The table holds gap between filled and empty levels and pair interaction energy for 7 point defects in crystals that contain selenium. The values come from r2SCAN calculations run in the unnamed code.

```
crystal     crystal structure                                       defect  gap between filled and empty levels (eV)  pair interaction energy, negative for attraction (eV)
CdSe                 wurtzite  middle pair of Te dopants, cell of 36 atoms                                       1.1                                                 -0.036
InAg2BSe4                 I-4      far pair of P dopants, cell of 32 atoms                                       0.0                                                 -0.061
ZnSe                 wurtzite     far pair of Ag dopants, cell of 36 atoms                                       0.0                                                 -0.127
MgSe                      R3m      far pair of P dopants, cell of 24 atoms                                       0.0                                                 -0.046
In2SeS2                I4_1md   close pair of Po dopants, cell of 40 atoms                                       1.4                                                  0.380
Cu2ZnSnSe4              I-42m   middle pair of C dopants, cell of 32 atoms                                       0.0                                                  0.129
Zn2Cd2SeS3                R3m   close pair of Mg dopants, cell of 48 atoms                                       1.1                                                  0.019
```

Pair interaction energy ranges from -0.127 eV for ZnSe (far pair of Ag dopants) to 0.380 eV for In2SeS2 (close pair of Po dopants). As a rule, a higher pair interaction energy goes with a larger gap between filled and empty levels, though not in every case. The tendency fails for Cu2ZnSnSe4 (middle pair of C dopants) and CdSe (middle pair of Te dopants). Although Cu2ZnSnSe4 (middle pair of C dopants) has the higher pair interaction energy (0.129 eV against -0.036 eV), its gap between filled and empty levels is smaller (0.0 eV against 1.1 eV).